Table of distance to the site's neighbours, density of states near the Fermi level and change in volume per atom for point defects in crystals that contain carbon

Scope: 10 point defects in crystals that contain carbon. Quantities: distance to the site's neighbours, density of states near the Fermi level and change in volume per atom. Method: PBEsol, run in the unnamed plane-wave code.

```
crystal   crystal structure                      defect  mean distance to neighbours (Å)  DOS within 0.4 eV of the Fermi level (states/eV per atom)  change in volume (%)
W2C                    Pbcn  Cl-doped, cell of 24 atoms                             2.35                                                        0.5                  3.66
YC2                  I4/mmm   P-doped, cell of 24 atoms                             1.69                                                        0.3                  2.67
Y2CS                   R-3m   P-doped, cell of 28 atoms                             2.69                                                        0.1                  2.31
Ga2CO                   R3m   F-doped, cell of 28 atoms                             2.26                                                        0.1                  2.22
TaNbC2                 Pmma  Pb-doped, cell of 32 atoms                             2.34                                                        0.4                  2.12
Ta2Nb2C3                R3m  Zr-doped, cell of 28 atoms                             2.22                                                        0.4                  1.01
Si7Ge4C                  Cm                      25% Ga                             2.38                                                        0.2                 -0.40
Ta5NbC3                  Cm                        5% V                             2.08                                                        0.3                 -0.79
Ti3C2F                P-4m2                     12.5% N                             2.18                                                        0.7                 -1.58
Si3C                   Imm2                     8.33% B                             1.68                                                        0.1                 -5.72
```

The density of states near the Fermi level does not follow the change in volume per atom in any clear way here.